We ran PET-OMAD-S calculations in UPET for 11 crystals of space group I4/mcm. The table shows the resulting volume per atom and density. Note on the mass column: these values come from the formulas, not from the calculations.

| crystal | volume per atom (Å³) | mean atomic mass (u) | density (g/cm³) |
|---|---|---|---|
| CaBe2N2 | 10.29 | 17.2 | 2.780 |
| SrBe2N2 | 11.65 | 26.7 | 3.810 |
| Ti5SiB2 | 13.09 | 36.1 | 4.584 |
| BaBe2N2 | 13.24 | 36.7 | 4.601 |
| LaAlO3 | 10.97 | 42.8 | 6.473 |
| TaV4Si3 | 13.45 | 58.6 | 7.239 |
| Mo5SiB2 | 12.39 | 66.2 | 8.869 |
| KAlTe2 | 31.06 | 80.3 | 4.294 |
| Mg2Pt | 18.63 | 81.2 | 7.242 |
| La3In4Ge | 27.31 | 118.6 | 7.211 |
| Ta5Si3 | 15.62 | 123.6 | 13.139 |

On the whole, the mean atomic mass is higher in crystals whose volume per atom is larger. KAlTe2 and Ta5Si3 go against this tendency. KAlTe2 has the larger volume per atom (31.06 Å³ against 15.62 Å³), but its mean atomic mass is lower (80.3 u against 123.6 u). Of all entries, KAlTe2 has the largest volume per atom, 31.06 Å³. CaBe2N2 has the smallest one, 10.29 Å³.